Below you find the densities of states near the Fermi level for 17 crystals of space group P6_3/mmc. The numbers are calculated values. We used TPSS in VASP 6.6.1. We did not relax the structures with the same method. That step was done with PBE. The mean atomic mass is listed for comparison. It is worked out from the formula alone.

| crystal | DOS within 0.2 eV of the Fermi level (states/eV per atom) | mean atomic mass (u) |
|---|---|---|
| AlPbO2 | 0.25 | 66.55 |
| NaAgSn | 0.39 | 83.19 |
| Pt2Ge | 0.51 | 154.26 |
| GaPbO2 | 0.45 | 77.23 |
| TaInS2 | 0.37 | 89.97 |
| Ni2Ge | 0.63 | 63.34 |
| Rh3W | 0.77 | 123.14 |
| TaSnS2 | 0.34 | 90.94 |
| AuPbO2 | 0.36 | 109.04 |
| WN | 0.32 | 98.92 |
| Ti2Ga | 1.18 | 55.15 |
| PbSbO2 | 0.31 | 90.24 |
| Pd2Ge | 0.57 | 95.16 |
| NaCuSn | 0.37 | 68.42 |
| PbBiO2 | 0.49 | 112.04 |
| Ni2Pd | 1.80 | 74.60 |
| BaZrTe3 | 0.39 | 122.27 |

There is no clear link between the mean atomic mass and the density of states near the Fermi level here. The density of states near the Fermi level spans a range from 0.25 states/eV per atom for AlPbO2 to 1.80 states/eV per atom for Ni2Pd. Here is a group series: Ni2Ge 0.63 states/eV per atom, Pd2Ge 0.57 states/eV per atom, Pt2Ge 0.51 states/eV per atom. Only one element is swapped, each time for the next one down. The density of states near the Fermi level decreases at each step.